The table below lists the maximum atomic spin moments of 18 crystals of space group Imma, as calculated with r2SCAN in VASP. The geometries were taken from an earlier relaxation with PBE+U. The mean atomic mass in the table is not a calculated result but follows from the chemical formula.

| crystal | mean atomic mass (u) | max. spin moment of an atom (μB) |
|---|---|---|
| VInAg2F7 | 46.77 | 2.49 |
| NiHg2F4 | 76.55 | 1.75 |
| RbVPtF6 | 49.50 | 1.81 |
| Ba2CrGaO5 | 52.93 | 2.86 |
| Li2ScMnF7 | 22.43 | 4.61 |
| RbMn2F6 | 34.37 | 4.47 |
| CsMnPdF5 | 48.66 | 4.56 |
| NaSrNi2F7 | 32.82 | 1.76 |
| RbFePtF5 | 53.92 | 3.71 |
| CsScCoF6 | 38.98 | 2.76 |
| LiNiSbO4 | 35.91 | 1.66 |
| Na2VNiF7 | 26.24 | 1.86 |
| MgNiAg2F7 | 39.25 | 1.82 |
| KVNiF6 | 29.19 | 1.84 |
| MgCoPtO4 | 48.90 | 2.62 |
| LiNiSnO4 | 35.48 | 0.92 |
| MnCrTl2F7 | 58.97 | 4.62 |
| MgCrCdO4 | 36.10 | 2.35 |

The maximum atomic spin moments range from 0.92 μB for LiNiSnO4 to 4.62 μB for MnCrTl2F7. No tendency linking the mean atomic mass to the maximum atomic spin moment could be identified from these data. RbVPtF6 and CsMnPdF5 have nearly the same mean atomic mass (49.50 u and 48.66 u) but clearly different maximum atomic spin moments (1.81 μB and 4.56 μB). Averaged over the 4 crystals that contain manganese, the maximum atomic spin moment is 4.56 μB. For the remaining crystals the mean is 2.16 μB.